Films with (11-20) faces, mean nearest-neighbour distance, net spin moment per atom and work function

I calculated the mean nearest-neighbour distance, net spin moment per atom and work function of 8 films with (11-20) faces with LDA, using the unnamed code, and collected the results in the table below.

```
crystal          crystal structure                    film  mean nearest-neighbour distance (Å)  net moment per atom (μB)  work function (eV)
Co2Pt3Ir(11-20)                  –  8 Å, Ir at the surface                               2.5296                     0.781                5.53
Co2NiPt3(11-20)                  –  8 Å, Ni at the surface                               2.5062                     0.931                5.30
FeCo2Pt3(11-20)                  –  8 Å, Fe at the surface                               2.5105                     1.286                5.16
CoPt(11-20)                   R-3m                   9.3 Å                               2.4925                     1.096                5.10
CdNiO2(11-20)                 P3m1                   8.1 Å                               1.9120                     0.488                4.88
CaMn2AsP(11-20)               P3m1                   7.5 Å                               2.3445                     0.812                3.98
TiAlO3(11-20)                  R3c                   4.9 Å                               1.8278                     0.200                3.85
NaFeO2(11-20)                 R-3m                   8.6 Å                               1.9483                     0.431                3.36
```

- On the whole, a larger mean nearest-neighbour distance goes with a larger net spin moment per atom in this table.
- Co2Pt3Ir(11-20) has a larger mean nearest-neighbour distance than CoPt(11-20) (2.5296 Å against 2.4925 Å), yet its net spin moment per atom is smaller (0.781 μB against 1.096 μB).
- With mean nearest-neighbour distance values of 2.5296 Å and 2.5105 Å, Co2Pt3Ir(11-20) and FeCo2Pt3(11-20) are almost alike in this respect. Their net spin moment per atom values, 0.781 μB and 1.286 μB, are not.
- The net spin moment per atom is largest for FeCo2Pt3(11-20), at 1.286 μB, and smallest for TiAlO3(11-20), at 0.200 μB.
- The 3 crystals that contain oxygen have a mean net spin moment per atom of 0.373 μB, the others one of 0.981 μB.